Collected here are the gap between filled and empty levels, distance to the site's neighbours, substitution energy and change in volume per atom of 9 point defects in crystals that contain oxygen. None of the values is taken from experiment, since each was obtained in an r2SCAN+rVV10 calculation with the unnamed plane-wave code.

| crystal | crystal structure | defect | gap between filled and empty levels (eV) | mean distance to neighbours (Å) | substitution energy (eV) | change in volume (%) |
|---|---|---|---|---|---|---|
| SrTiO3 | I4/mcm | Ag-doped, cell of 40 atoms | 0.000 | 2.03 | 11.814 | 1.06 |
| CaMo2PbO8 | I-4 | V-doped, cell of 24 atoms | 0.000 | 1.73 | 0.473 | -4.70 |
| TiNiO3 | R-3 | Ga-doped, cell of 40 atoms | 0.000 | 2.00 | -0.736 | 0.03 |
| ZrSiO4 | I4_1/amd | Sb-doped, cell of 36 atoms | 0.082 | 1.92 | 8.535 | 4.21 |
| BaTiO3 | Amm2 | As-doped, cell of 40 atoms | 0.319 | 2.37 | 8.651 | 5.39 |
| LaNbO4 | I4_1/a | Re-doped, cell of 48 atoms | 1.301 | 1.85 | 5.659 | -0.05 |
| CaV2O6 | C2/m | Se-doped, cell of 54 atoms | 1.902 | 2.19 | 3.395 | 4.56 |
| Mg3Zn2O5 | I4/mmm | Cd-doped, cell of 50 atoms | 2.725 | 2.24 | 4.133 | 1.71 |
| Li2O | Pnma | Rb-doped, cell of 48 atoms | 5.527 | 2.48 | 3.967 | 8.69 |

Crystals with a larger distance to the site's neighbours tend to have a larger change in volume per atom as well, although the trend is not strict. An exception to the trend appears when Ag-doped SrTiO3 is compared with Sb-doped ZrSiO4. The distance to the site's neighbours of Ag-doped SrTiO3, 2.03 Å, is larger than that of Sb-doped ZrSiO4, 1.92 Å, and still its change in volume per atom is smaller, 1.06 % against 4.21 %. The distance to the site's neighbours spans a range from 1.73 Å for V-doped CaMo2PbO8 up to 2.48 Å for Rb-doped Li2O.